Calculated Grüneisen parameter and bulk modulus of crystals of space group Pm-3m

The following 9 crystals of space group Pm-3m were calculated with PET-OMAD-S, using UPET. For each crystal the table shows the Grüneisen parameter and bulk modulus.

| crystal | Grüneisen parameter at 300 K | bulk modulus (GPa) |
|---|---|---|
| Sc3SnC | 1.23 | 103.2 |
| Lu3InC | 1.28 | 88.5 |
| Li8Se3S | 1.40 | 34.3 |
| Y4SeS3 | 1.50 | 93.1 |
| Ba4TeS3 | 1.64 | 40.9 |
| Na4BrCl3 | 1.71 | 24.3 |
| CoNi3Si8 | 1.80 | 164.2 |
| K4ICl3 | 1.94 | 16.3 |
| Zr3TiC4 | 2.06 | 216.2 |

The Grüneisen parameter ranges from 1.23 for Sc3SnC to 2.06 for Zr3TiC4. The bulk modulus and the Grüneisen parameter do not appear to be related in any clear way for these crystals.